Calculated volume per atom and band gap across crystals that contain barium

For 14 crystals that contain barium, we calculated volume per atom and band gap with PBE as implemented in Quantum ESPRESSO 7.5, and the results are collected below. The mean atomic mass in the table is not a calculated result: it follows directly from the chemical formula.

| crystal | volume per atom (Å³) | mean atomic mass (u) | band gap (eV) |
|---|---|---|---|
| BaZrSi3O9 (P-6c2) | 14.71 | 33 | 4.79 |
| BaSrZr2O6 (Pmm2) | 14.83 | 50 | 3.25 |
| BaMgTeSe (R3m) | 31.49 | 92 | 1.70 |
| BaTi2SnO6 (I4mm) | 14.77 | 45 | 1.55 |
| BaSn2PbO6 (I-42m) | 14.36 | 68 | 1.18 |
| KBa4Sb3O (I4/mcm) | 37.02 | 108 | 1.03 |
| BaAlGeH (P3m1) | 21.75 | 59 | 0.75 |
| BaCu2SnSe4 (Ama2) | 27.44 | 87 | 0.39 |
| Ba2SnPbO6 (I4/m) | 15.58 | 70 | 0.23 |
| BaCdPt (P-6m2) | 29.54 | 148 | 0.00 |
| Ba3Ti2TaO9 (P4/mmm) | 13.49 | 56 | 0.00 |
| BaAu2PbO4 (C2/m) | 20.26 | 100 | 0.00 |
| BaPtSn (P-6m2) | 30.39 | 150 | 0.00 |
| Ba3Ru2O7 (I4/mmm) | 14.76 | 61 | 0.00 |

At one end of the volume per atom range we find KBa4Sb3O with 37.02 Å³, and at the other end Ba3Ti2TaO9 with 13.49 Å³. On the whole, the mean atomic mass follows the volume per atom: a crystal with a larger volume per atom usually has a higher mean atomic mass. The tendency does not hold for BaSrZr2O6 and BaSn2PbO6. The volume per atom is 14.83 Å³ for BaSrZr2O6 and 14.36 Å³ for BaSn2PbO6, while the mean atomic mass is 50 u and 68 u respectively, so the mean atomic mass of BaSrZr2O6 is lower.